Using VASP with ωB97X, we obtained the minimum direct gaps of 9 crystals of four elements, listed below. All structures had been relaxed with r2SCAN before these calculations. The mean atomic mass is set by the formula, not by the calculations.

```
crystal     structure  mean atomic mass (u)  minimum direct gap (eV)
LaYSc2O6       P4/mmm                    41                    8.959
LaLu2YO6       P4/mmm                    67                    7.799
MgCu2SiS4       I-42m                    38                    7.777
Al2GaAsP2        P3m1                    43                    7.097
ZnCdSeS           R3m                    72                    6.547
Al2BAsP2         P3m1                    34                    6.099
ZnHgSeS           R3m                    94                    5.509
CdCu2SiTe4       Ama2                    97                    5.305
TlAgHg2Te4      I-42m                   153                    3.495
```

At the two ends of the minimum direct gap range sit LaYSc2O6, with 8.959 eV, and TlAgHg2Te4, with 3.495 eV. The mean atomic mass and the minimum direct gap broadly move in opposite directions: where the mean atomic mass is higher, the minimum direct gap is mostly smaller. Compare LaLu2YO6 and Al2BAsP2: the mean atomic mass is higher for LaLu2YO6 (67 u against 34 u), while the minimum direct gap of LaLu2YO6 is larger (7.799 eV against 6.099 eV).